This table holds the density, density of states near the Fermi level and Fermi velocity of 7 crystals that contain silicon. All values were computed in GPAW 26.7.0 at the PBE level.

```
crystal     structure  density (g/cm³)  DOS within 0.2 eV of the Fermi level (states/eV per atom)  mean Fermi velocity (×10⁵ m/s)
CoSi        rock salt              5.7                                                        0.8                            4.24
Si2Sn    antifluorite              4.1                                                        0.6                           10.64
FeSi        rock salt              5.3                                                        1.5                            2.65
HfTaSi2          R-3m              9.5                                                        0.5                            4.71
NaSi        CsCl type              2.1                                                        0.4                           11.19
BaSi2          I4/mmm              4.4                                                        0.4                            8.49
GaSi         wurtzite              3.6                                                        0.4                            8.30
```

The Fermi velocity and the density tend to run against each other. A higher Fermi velocity usually comes with a lower density. HfTaSi2 and FeSi go the other way. Although the Fermi velocity of HfTaSi2 is higher (4.71 ×10⁵ m/s versus 2.65 ×10⁵ m/s), its density of 9.5 g/cm³ is higher than the 5.3 g/cm³ found for FeSi.